Results for crystals of four elements, Poisson's ratio, density, elastic constant C12 and elastic constant C11

The table below lists Poisson's ratio, density, elastic constant C12 and elastic constant C11 for 6 crystals of four elements, all calculated with PBEsol in the unnamed code.

| crystal | Poisson's ratio | density (g/cm³) | C12 (GPa) | C11 (GPa) |
|---|---|---|---|---|
| CdAg2SiSe4 (I-42m) | 0.38 | 5.6 | 52 | 71.10 |
| Y2GaInO6 (P-6m2) | 0.33 | 5.8 | 126 | 242.67 |
| LiPbBO4 (I-4) | 0.31 | 5.9 | 49 | 132.64 |
| Ga4CdBi4S (R3m) | 0.29 | 6.9 | 28 | 78.07 |
| LuTaSi2O8 (I-4m2) | 0.30 | 6.9 | 64 | 418.01 |
| ZrCoBC (P4/nmm) | 0.27 | 6.9 | 172 | 411.29 |

By and large, the density is lower for crystals whose Poisson's ratio is higher.